# Crystals of space group I4/m that contain oxygen: formation energy and band gap

For 6 crystals of space group I4/m that contain oxygen, the table gives the formation energy and band gap that VASP yields at the HSE06 level. The column for mean atomic mass follows directly from each formula and involves no calculation of the crystal.

\begin{tabular}{lrrr}
\hline
crystal & formation energy (eV/atom) & mean atomic mass (u) & band gap (eV) \\
\hline
Mg4VO5 & -2.777 & 22.8 & 2.703 \\
Ba4PbO5 & -2.273 & 83.7 & 3.103 \\
ScTaPb2O6 & -2.450 & 73.6 & 3.418 \\
Ba4SrO5 & -2.635 & 71.7 & 3.497 \\
Sr2HfTiO6 & -3.427 & 49.8 & 4.269 \\
Sr2ZrHfO6 & -3.504 & 54.1 & 5.417 \\
\hline
\end{tabular}

The band gap ranges from 2.703 eV for Mg4VO5 to 5.417 eV for Sr2ZrHfO6. Crystals with a larger band gap mostly have a lower formation energy. An exception is ScTaPb2O6, whose band gap of 3.418 eV is larger than that of Mg4VO5 (2.703 eV), while its formation energy, −2.450 eV/atom, is higher than that of Mg4VO5, −2.777 eV/atom.